## Defect formation energy, outward shift of the neighbours and maximum shift of a host atom for oxygen vacancies

Calculated values of defect formation energy, outward shift of the neighbours and maximum shift of a host atom are reported here for 12 oxygen vacancies. They were obtained with SevenNet 0.13.0 at the SevenNet-0 level.

| crystal | crystal structure | defect | defect formation energy (eV) | mean outward shift of neighbours (Å) | max. shift of a host atom (Å) |
|---|---|---|---|---|---|
| La3YO6 | P3m1 | O vacancy (site 5 of 6), cell of 29 atoms | 6.178 | 0.17 | 0.292 |
| Ti2O3 | R-3c | O vacancy, cell of 39 atoms | 5.673 | −0.13 | 0.229 |
| LuScB2O6 | R-3 | O vacancy, cell of 39 atoms | 6.753 | −0.18 | 0.180 |
| ScAl3O6 | Cm | O vacancy (next to 2 Al and 1 Sc), cell of 29 atoms | 7.100 | −0.06 | 0.551 |
| Zr2HfTiO8 | P-42m | O vacancy (3-fold site), cell of 23 atoms | 5.870 | 0.07 | 0.267 |
| Zn2Al3GaO8 | Cm | O vacancy (site 4 of 8), cell of 27 atoms | 3.986 | −0.09 | 0.381 |
| NaRhO2 | R-3m | O vacancy, cell of 27 atoms | 2.981 | 0.04 | 0.074 |
| LiTi2BiO6 | Pmm2 | O vacancy (next to 2 Ti), cell of 29 atoms | 5.109 | 0.07 | 0.521 |
| ZnCdO2 | P3m1 | O vacancy (next to 3 Cd and 1 Zn), cell of 35 atoms | 2.470 | −0.16 | 0.352 |
| MgZnO2 | P3m1 | O vacancy (site 2 of 6), cell of 35 atoms | 6.620 | 0.01 | 0.043 |
| Ba2ZrSnO6 | Fm-3m | O vacancy, cell of 39 atoms | 4.536 | 0.00 | 0.268 |
| Al3GaO6 | R3 | O vacancy (site 1 of 2), cell of 39 atoms | 5.925 | −0.05 | 0.614 |

The defect formation energy and the outward shift of the neighbours do not appear to be correlated in any obvious way for these crystals. The values of outward shift of the neighbours span the interval between −0.18 Å, for the O vacancy in LuScB2O6, and 0.17 Å, for the O vacancy in La3YO6. In all cases the defects carry no charge, and the energies assume that atoms are exchanged with the pure elements.